This table collects calculated change in volume per atom and distance to the site's neighbours for 8 hafnium-doped crystals, obtained with PET-OMat-S in UPET 0.3.1.

| crystal | crystal structure | defect | change in volume (%) | mean distance to neighbours (Å) |
|---|---|---|---|---|
| LiNbO3 | R3c | Hf-doped, cell of 40 atoms | 1.3 | 2.04 |
| TiCo3 | Cu3Au type | Hf-doped, cell of 32 atoms | 1.5 | 2.59 |
| NaLiNb2O6 | R3 | Hf-doped, cell of 40 atoms | 0.6 | 2.03 |
| Y3ScO6 | R3 | Hf-doped, cell of 30 atoms | −1.7 | 2.13 |
| Nb3Al | Pm-3n | Hf-doped, cell of 32 atoms | 0.7 | 3.06 |
| Pa3Sb4 | I-43d | Hf-doped, cell of 28 atoms | −1.1 | 3.09 |
| ScN | rock salt | Hf-doped, cell of 32 atoms | 0.1 | 2.22 |
| Y3TaO7 | Cmcm | Hf-doped, cell of 44 atoms | 0.5 | 2.07 |

The change in volume per atom ranges from −1.7 % for Hf-doped Y3ScO6 to 1.5 % for Hf-doped TiCo3. The distance to the site's neighbours does not follow the change in volume per atom in any clear way here. Averaged over the 3 crystals that contain niobium, the change in volume per atom is 0.9 %, compared with −0.1 % for the rest.